## Computed mean nearest-neighbour distance and work function: films with (111) faces that contain silver

For 8 films with (111) faces that contain silver, the mean nearest-neighbour distance and work function were calculated with PBEsol. The calculations were run in GPAW 26.7.0, and the results are collected in the table.

```
crystal         crystal structure                     film  mean nearest-neighbour distance (Å)  work function (eV)
Ag3Pt(111)             Cu3Au type                    4.6 Å                               2.7594               5.057
NiAg3(111)                      –   9 Å, Ag at the surface                               2.6990               4.754
Ni2Cu3Ag3(111)                  –   9 Å, Cu at the surface                               2.5494               4.712
Ag2Sn(111)                      –   8 Å, Ag at the surface                               2.8628               4.286
Al3Ag(111)                      –   9 Å, Ag at the surface                               2.8248               4.122
Al6InAg(111)                    –   9 Å, In at the surface                               2.8349               4.068
Al6GaAg(111)                    –   9 Å, Ga at the surface                               2.8159               3.967
AgSn(111)                       –  10 Å, Sn at the surface                               2.8990               3.957
```

In general, the mean nearest-neighbour distance is smaller where the work function is larger. Ag2Sn(111) and Al6GaAg(111) go against this. Although the work function of Ag2Sn(111) (4.286 eV) is larger than that of Al6GaAg(111) (3.967 eV), a larger mean nearest-neighbour distance is obtained for Ag2Sn(111): 2.8628 Å against 2.8159 Å.